Below are the volume per atom and shear modulus of 15 crystals that contain copper. All values were calculated with PET-OMAD-S, using UPET.

```
crystal          structure  volume per atom (Å³)  shear modulus (GPa)
NiCuSn              I4/mmm                 14.39                 47.1
In4Cu3Au              P2/m                 19.27                 13.2
Al6Cu2Ir              P2/m                 16.22                 53.6
AlCuIr        half-Heusler                 14.87                 14.2
CaCu2Si2            I4/mmm                 15.71                 60.6
LiCuB2C2              Imm2                  8.11                 79.0
Cu2As               P4/nmm                 13.74                 28.3
InCuAgPd              P3m1                 16.16                 30.9
CuAu3Sn2Sb2             P2                 21.78                 23.2
LiCu2AgTe2           P-3m1                 18.75                 13.7
CuPd5As2P2            Fmm2                 17.39                 20.6
La2Al4Cu3Ag3          Amm2                 18.04                 40.7
CuAgHgSiSe4            I-4                 23.48                 19.7
CuAsN2               I-42d                 11.17                 63.5
LiCuBr2             Pmn2_1                 23.01                  7.5
```

Crystals with a larger volume per atom mostly have a lower shear modulus. Compare La2Al4Cu3Ag3 with AlCuIr: the volume per atom is 18.04 Å³ and 14.87 Å³, so La2Al4Cu3Ag3 has the larger volume per atom. The shear modulus of La2Al4Cu3Ag3 (40.7 GPa) is nevertheless higher than that of AlCuIr (14.2 GPa).

Another counterexample: the volume per atom is larger for Al6Cu2Ir (16.22 Å³) than for Cu2As (13.74 Å³), whereas the shear modulus is higher for Al6Cu2Ir (53.6 GPa) than for Cu2As (28.3 GPa). The shear modulus ranges from 7.5 GPa for LiCuBr2 to 79.0 GPa for LiCuB2C2.